# Bulk modulus, Young's modulus and formation energy of crystals that contain phosphorus

We calculated bulk modulus, Young's modulus and formation energy for 8 crystals that contain phosphorus with PET-OMat-S, running UPET. The values follow.

| crystal | bulk modulus (GPa) | Young's modulus (GPa) | formation energy (eV/atom) |
|---|---|---|---|
| Al3AsP2 (Cc) | 77 | 111 | -0.58 |
| AlGa3SbAs2P (Pm) | 60 | 94 | -0.32 |
| Co2BiP (P-6m2) | 106 | 38 | -0.07 |
| NbCrP8 (C2) | 113 | 176 | -0.29 |
| Ti2AlPd2P (R3m) | 136 | 127 | -0.60 |
| Ga3In3SbAs4P (Pm) | 52 | 73 | -0.23 |
| Mn2CoNiP2 (P2_1/m) | 175 | 228 | -0.62 |
| CrP (NiAs type) | 181 | 328 | -0.51 |

The formation energy is highest for Co2BiP and lowest for Mn2CoNiP2. Broadly, formation energy falls as Young's modulus rises. An exception is NbCrP8. Its Young's modulus, 176 GPa, is higher than that of Al3AsP2, 111 GPa, but its formation energy, -0.29 eV/atom, is higher than the -0.58 eV/atom of Al3AsP2.